## Calculated formation energy and volume per atom for crystals that contain cobalt

The table below lists the formation energy and volume per atom of 14 crystals that contain cobalt. All values were calculated with PBE in VASP.

```
crystal,formation energy (eV/atom),volume per atom (Å³)
Ca5Co2Hg (I4/mcm),-0.061,27.5
SrCo3Ni2As3 (Cmcm),-0.444,15.0
Pr2CoC4 (Ibam),-0.145,14.7
Co2PdRuSi8 (R3m),-0.355,14.2
MnCoPt2 (Pmmm),-0.255,14.0
Mg3Co11As6P (Pm),-0.333,13.1
CoRuSi2 (P4mm),-0.434,12.4
Co3Ni2Ag (P-3m1),0.152,12.1
FeCo2Ge (Heusler),-0.164,11.8
Er3Co11B4 (P6/mmm),-0.388,11.7
Co4C (Pm-3m),0.190,10.4
Al2Co3C (P4_332),-0.167,10.4
Tm2Co3B6 (Cmmm),-0.570,10.2
Co5B2P (I4/mcm),-0.363,9.1
```

Looking at the volume per atom, the two ends of the range are Ca5Co2Hg with 27.5 Å³ and Co5B2P with 9.1 Å³. Knowing the volume per atom of a crystal here does not say much about its formation energy. Co4C and Tm2Co3B6 are almost equal in volume per atom, at 10.4 Å³ and 10.2 Å³, yet they differ clearly in formation energy, which is 0.190 eV/atom for Co4C and -0.570 eV/atom for Tm2Co3B6.